We report calculated Debye temperature and lattice parameter a for 6 crystals of space group Pm-3m that contain nitrogen. Calculations used PBE in SIESTA 5.4.2.

| crystal | elastic Debye temperature (K) | a (Å) |
|---|---|---|
| Hf4C3N | 549.02 | 4.6290 |
| La3AlN | 306.59 | 5.1248 |
| Sc3SnN | 491.89 | 4.4688 |
| Mg3GaN | 522.34 | 4.3301 |
| Sc3InN4 | 706.50 | 4.5825 |
| Hf4CN3 | 526.65 | 4.5779 |

No clear relation between lattice parameter a and Debye temperature is apparent in this set. The lattice parameter a ranges from 4.3301 Å for Mg3GaN to 5.1248 Å for La3AlN.